Formation energy, maximum atomic spin moment and volume per atom of crystals that contain rubidium

Listed here are 10 crystals that contain rubidium together with their formation energy, maximum atomic spin moment and volume per atom, each obtained from a PBE+U calculation in VASP 6.6.1.

| crystal | structure | formation energy (eV/atom) | max. spin moment of an atom (μB) | volume per atom (Å³) |
|---|---|---|---|---|
| RbGd2Ag3Te5 | Cmcm | −1.073 | 6.89 | 31.7 |
| Cs4Rb2Fe2O5 | C2/m | −1.442 | 3.65 | 25.6 |
| Rb4K2Co2O5 | C2/m | −1.401 | 2.52 | 21.9 |
| Rb4Fe2O5 | C2/c | −1.675 | 4.11 | 21.0 |
| Rb3CrNiO4 | Cmcm | −1.489 | 2.88 | 19.8 |
| Rb3CrF6 | Fm-3m | −3.088 | 2.91 | 19.6 |
| Rb3KMn2F12 | P-4m2 | −2.916 | 2.97 | 17.8 |
| Rb3V2F9 | P6_3/mmc | −3.187 | 1.89 | 17.8 |
| RbLi2MnO3 | Pmmn | −1.831 | 3.73 | 17.6 |
| Rb4MgMn3F12 | Im-3m | −3.154 | 4.67 | 15.5 |

RbGd2Ag3Te5 shows the largest maximum atomic spin moment in the table (6.89 μB), while the smallest belongs to Rb3V2F9 (1.89 μB). For the crystals listed, the maximum atomic spin moment and the formation energy appear to be unrelated in any clear way.

Whether each of these crystals can actually be made is not decided by such calculations, and some exist only on paper.